## Calculated minimum direct gap and ionisation energy of films with (010) faces

Given below: minimum direct gap and ionisation energy of 6 films with (010) faces. All values were calculated with TPSS, using VASP. The geometries used here come from a relaxation with PBEsol.

```
crystal         crystal structure    film  minimum direct gap (eV)  ionisation energy (eV)
BiSbTe2Se(010)                 Cm   8.5 Å                      0.6                   4.663
Ge2TeS(010)                    Cm   8.0 Å                      0.9                   4.824
Al4Sb3As(010)                  Cm  10.7 Å                      0.9                   4.975
LaYSc2O6(010)                  Cm   3.5 Å                      3.1                   5.168
AlBN2(010)                 Pmc2_1  15.0 Å                      2.2                   5.193
HfTiO4(010)              P2_12_12   5.1 Å                      3.2                   6.740
```

Crystals with a larger minimum direct gap mostly have a higher ionisation energy as well. This does not hold for LaYSc2O6(010) and AlBN2(010). The minimum direct gap of LaYSc2O6(010), 3.1 eV, exceeds the 2.2 eV of AlBN2(010), but the ionisation energy of LaYSc2O6(010) is lower: 5.168 eV against 5.193 eV.